Crystals that contain oxygen: maximum atomic spin moments

The maximum atomic spin moments of 12 crystals that contain oxygen were obtained from r2SCAN calculations run in VASP, and the results are tabulated here. The calculations used structures previously relaxed with PBE+U. Unlike the other columns, the mean atomic mass followed directly from the chemical formula.

<table>
<tr><th>crystal</th><th>structure</th><th>max. spin moment of an atom (μB)</th><th>mean atomic mass (u)</th></tr>
<tr><td>RbFeO2</td><td>Pna2_1</td><td>3.82</td><td>43.3</td></tr>
<tr><td>Ca6Mn5O15</td><td>R32</td><td>3.69</td><td>29.0</td></tr>
<tr><td>FeBi2O4</td><td>P4/ncc</td><td>3.64</td><td>76.8</td></tr>
<tr><td>K5VFe2O6</td><td>I-42d</td><td>3.46</td><td>32.4</td></tr>
<tr><td>Cr3CoO6</td><td>Pc</td><td>2.86</td><td>31.1</td></tr>
<tr><td>Ba2CrSbO6</td><td>Fm-3m</td><td>2.83</td><td>54.4</td></tr>
<tr><td>CaNiBO4</td><td>Ccc2</td><td>1.85</td><td>24.8</td></tr>
<tr><td>LiNiCuO2</td><td>Pnma</td><td>1.04</td><td>32.2</td></tr>
<tr><td>Ba3VIr2O9</td><td>P6_3/mmc</td><td>0.39</td><td>66.1</td></tr>
<tr><td>BaVBO5</td><td>P3_221</td><td>0.00</td><td>34.9</td></tr>
<tr><td>RbVOF4</td><td>Pnma</td><td>0.00</td><td>32.6</td></tr>
<tr><td>CsV2BiO7</td><td>Pmc2_1</td><td>0.00</td><td>50.5</td></tr>
</table>

- In this set of crystals, the maximum atomic spin moment gave no clear indication of the mean atomic mass.
- Although Ca6Mn5O15 and FeBi2O4 were almost equal in maximum atomic spin moment (3.69 μB and 3.64 μB), their mean atomic mass was not: 29.0 u for Ca6Mn5O15 and 76.8 u for FeBi2O4.
- A mean maximum atomic spin moment of 3.64 μB was found for the 3 crystals that contain iron, compared with 1.41 μB for the remaining ones.

Some of these crystals exist only on paper, and calculations of this kind could not show whether all of them can be made.